Crystals that contain hafnium: volume per atom, density and formation energy

Each row gives one of 8 crystals that contain hafnium, with the volume per atom, density and formation energy calculated with PET-MAD-S 1.6+D3(BJ) in UPET.

```
crystal,volume per atom (Å³),density (g/cm³),formation energy (eV/atom)
HfTiS4 (P2/m),20.631,4.76,-1.74
ZrHfCl8 (P2),27.266,3.37,-2.16
Hf2Se3S (Cm),24.541,7.06,-1.63
ZrHf3Se2S6 (Pm),23.155,5.84,-1.81
HfPtSe2S2 (Pm),21.876,7.54,-1.02
HfSnS4 (P2/m),22.720,5.18,-1.21
ZrHf2Se6 (C2/m),25.240,6.74,-1.56
HfSeS (C2/m),23.870,6.71,-1.72
```

The formation energy and the density mostly rise together across the table. HfSnS4 runs against this: its formation energy is higher than that of Hf2Se3S (−1.21 eV/atom against −1.63 eV/atom), yet its density is lower (5.18 g/cm³ against 7.06 g/cm³). The 5 crystals that contain selenium have a mean density of 6.78 g/cm³. The others average 4.44 g/cm³.